## Summary of maximum gap near the Fermi level and substitution energy for point defects in crystals that contain selenium

This memo reports the maximum gap near the Fermi level and substitution energy of 9 point defects in crystals that contain selenium. All values were calculated with PBEsol using the unnamed plane-wave code.

| crystal | crystal structure | defect | max. gap near the Fermi level (eV) | substitution energy (eV) |
|---|---|---|---|---|
| ZnCdSeS | R3m | B-doped, cell of 32 atoms | 0.585 | 3.1 |
| Pb5Te3Se2 | R-3m | Li-doped, cell of 30 atoms | 0.611 | -0.3 |
| MgCu2SiSe4 | Pmn2_1 | Ge-doped, cell of 32 atoms | 0.633 | 0.5 |
| Zn2TeSe | P2 | Br-doped, cell of 24 atoms | 0.641 | 0.7 |
| BiSbTeSe2 | – | I-doped, sheet, cell of 35 atoms | 0.786 | -0.1 |
| Zn3Ga2Se6 | R3 | Li-doped, cell of 33 atoms | 1.119 | 0.2 |
| Ga2Se2S | Imm2 | Te-doped, cell of 45 atoms | 1.236 | 0.6 |
| In2SeS2 | I4_1md | Po-doped, cell of 40 atoms | 1.409 | 0.9 |
| Mg2CdSe3 | Cc | P-doped, cell of 36 atoms | 1.473 | 2.8 |

The values of maximum gap near the Fermi level do not follow those of substitution energy in any recognizable pattern here. The energies listed are for neutral defects, where atoms are exchanged with the pure elements.